# Crystals that contain hafnium, computed band gaps

Calculations with rVV10 in Quantum ESPRESSO 7.5 gave band gaps for 14 crystals that contain hafnium. The results are listed below. These calculations start from structures relaxed with another method, PBE+D3(BJ). No calculation is needed for the mean atomic mass. The formula gives it.

```
crystal	mean atomic mass (u)	band gap (eV)
HfSeS (P-6m2)	96.5	0.00
HfTeSe (P3m1)	128.4	0.00
Hf2MoSnS8 (P3m1)	69.0	0.00
HfSe2 (P6_3/mmc)	112.1	0.00
HfSe2 (CdI2 type)	112.1	0.28
HfSeS (P2/m)	96.5	0.43
HfSeS (P3m1)	96.5	0.58
HfPtS4 (P2/m)	83.6	0.68
HfTiAs2Br2 (Pm)	89.3	0.93
ZrHfBr7Cl (P1)	86.4	2.71
ZrHfBr8 (P2)	90.9	2.71
ZrHfBr3Cl5 (P1)	68.7	3.02
ZrHfCl8 (P2)	55.3	3.55
ZrHfO4 (C2/m)	55.6	4.09
```

Compare HfTiAs2Br2 and ZrHfBr8. The mean atomic mass is 89.3 u and 90.9 u, nearly equal. The band gap is 0.93 eV and 2.71 eV, clearly different. Crystals with a higher mean atomic mass mostly have a smaller band gap. HfSeS (P3m1) and Hf2MoSnS8 break the trend. The mean atomic mass is higher for HfSeS (P3m1) (96.5 u) than for Hf2MoSnS8 (69.0 u). The band gap is larger for HfSeS (P3m1) (0.58 eV) than for Hf2MoSnS8 (0.00 eV). HfSe2 (CdI2 type) and HfSeS (P-6m2) likewise do not follow the tendency. For HfSe2 (CdI2 type), the mean atomic mass is 112.1 u. For HfSeS (P-6m2), it is 96.5 u. The band gap is 0.28 eV for HfSe2 (CdI2 type) and 0.00 eV for HfSeS (P-6m2). So HfSe2 (CdI2 type) has the higher mean atomic mass, but its band gap is larger.